### Comparing elastic constant C12, elastic constant C11 and density in crystals that contain tin

Each row of the table is one of 8 crystals that contain tin, and the columns give the elastic constant C12, elastic constant C11 and density. These numbers were not measured but calculated, with PET-OMat-S in UPET.

| crystal | C12 (GPa) | C11 (GPa) | density (g/cm³) |
|---|---|---|---|
| TiSn3Se4S4 (R3m) | 22.6 | 70 | 4.67 |
| In2CdSnAs4 (I-42m) | 36.1 | 65 | 5.33 |
| LiSnBi (half-Heusler) | 35.3 | 23 | 5.72 |
| Fe8Si6GeSn (R3) | 109.6 | 321 | 7.06 |
| Zr4Sn2CN (P-3m1) | 88.9 | 208 | 7.32 |
| WSnC2 (P3m1) | 99.0 | 175 | 9.20 |
| Ni3Cu3Sn2 (R3m) | 113.8 | 215 | 9.22 |
| GaAg6Sn (P-6m2) | 72.4 | 88 | 9.36 |

In this table, a higher density mostly comes with a higher elastic constant C12. We should read this as a tendency, since not every pair of crystals follows it. One exception is given by GaAg6Sn and Fe8Si6GeSn, with values of density of 9.36 g/cm³ and 7.06 g/cm³ and values of elastic constant C12 of 72.4 GPa and 109.6 GPa. Here the crystal with the higher density, GaAg6Sn, has the lower elastic constant C12. The density spans a range from 4.67 g/cm³ for TiSn3Se4S4 up to 9.36 g/cm³ for GaAg6Sn. These are the lowest and highest values in the table.